# Calculated band gaps for crystals that contain tungsten

The values of band gaps shown here for 10 crystals that contain tungsten come from SCAN calculations carried out in VASP. The crystal structures were relaxed beforehand with rev-vdW-DF2. The mean atomic mass was worked out from the formula of each crystal, not from the calculations.

```
crystal    structure  band gap (eV)  mean atomic mass (u)
ReWTe2Se2      P-6m2           0.00                   131
VWSeS3          P3m1           0.00                    68
ReWTeSe3        P3m1           0.00                   122
WPF            P-6m2           0.00                    78
W2Se3S         P-6m2           0.67                   106
W2Se3S          P3m1           0.85                   106
WMoTe4            Cm           0.98                   132
W2TeSe3         P3m1           0.99                   122
WO2              R3m           1.07                    72
WS2              R3m           1.16                    83
```

ReWTe2Se2 and WMoTe4 have almost the same mean atomic mass (131 u and 132 u), but their band gap differs clearly: 0.00 eV against 0.98 eV. We see no consistent pattern between the mean atomic mass and the band gap among these entries.